## Crystals that contain oxygen: volume per atom, maximum atomic spin moment and elastic constant C11

Calculations with r2SCAN in the unnamed code gave volume per atom, maximum atomic spin moment and elastic constant C11 for 6 crystals that contain oxygen, as tabulated below.

| crystal | volume per atom (Å³) | max. spin moment of an atom (μB) | C11 (GPa) |
|---|---|---|---|
| CaRuO3 (cubic perovskite) | 11.8 | 1.146 | 409.52 |
| LaScFeBiO6 (R3) | 12.9 | 3.856 | 262.91 |
| La2MnNiO6 (R-3) | 11.5 | 2.770 | 278.56 |
| MnHgO3 (cubic perovskite) | 10.6 | 2.422 | 324.84 |
| SrMnSO6 (P312) | 11.7 | 2.594 | 293.01 |
| SrMnWO6 (P312) | 13.3 | 2.645 | 243.52 |

The highest elastic constant C11 in the table belongs to CaRuO3 at 409.52 GPa, the lowest to SrMnWO6 at 243.52 GPa. Elastic constant C11 and maximum atomic spin moment tend to move in opposite directions: where elastic constant C11 is higher, maximum atomic spin moment is usually smaller. LaScFeBiO6 and SrMnWO6 run against this tendency. LaScFeBiO6 has the higher elastic constant C11, 262.91 GPa against 243.52 GPa, yet its maximum atomic spin moment is larger: 3.856 μB against 2.645 μB.